We calculated the elastic constant C13 and shear modulus of 11 crystals that contain germanium. The method was PET-OMAD-S+D3(BJ). The calculations ran in UPET 0.3.1. The mean atomic mass is not a result of the calculations. It follows from the formula.

```
crystal     structure  mean atomic mass (u)  C13 (GPa)  shear modulus (GPa)
GeO2         P4_2/mnm                  34.9        166                  122
In4GeP2Te       I-42m                  90.2         44                   22
Si5GeC6          P3m1                  23.8         63                  171
In4GeSb2Te      I-42m                 112.9         39                   17
Si3GeO8           R-3                  23.7        196                  208
Si4GeC5           R3m                  24.5         60                  170
Zn2SiGeSb4        I-4                  89.8         46                   28
Zn2SiGeP4         I-4                  44.4         69                   51
Hf3Ge3N8         R-3m                  61.8        120                  125
ZnGeN2            R3m                  41.5         90                   78
Rb2GeSnBr6     P4/mmm                  84.2          7                   12
```

Compare the shear modulus with the mean atomic mass. Where the shear modulus is higher, the mean atomic mass tends to be lower. The tendency does not hold for In4GeP2Te and Rb2GeSnBr6. The shear modulus of In4GeP2Te is 22 GPa, that of Rb2GeSnBr6 is 12 GPa. The mean atomic mass of In4GeP2Te is 90.2 u, that of Rb2GeSnBr6 is 84.2 u, so it is higher for In4GeP2Te. Hf3Ge3N8 and ZnGeN2 are another exception. Hf3Ge3N8 has the higher shear modulus, with 125 GPa against 78 GPa. Yet its mean atomic mass of 61.8 u is higher than that of ZnGeN2, which is 41.5 u. No crystal in the table has a shear modulus above that of Si3GeO8, which is 208 GPa. No crystal has one below that of Rb2GeSnBr6, which is 12 GPa. Take the 5 crystals that contain silicon. Their shear moduli average 126 GPa. The remaining crystals average 63 GPa.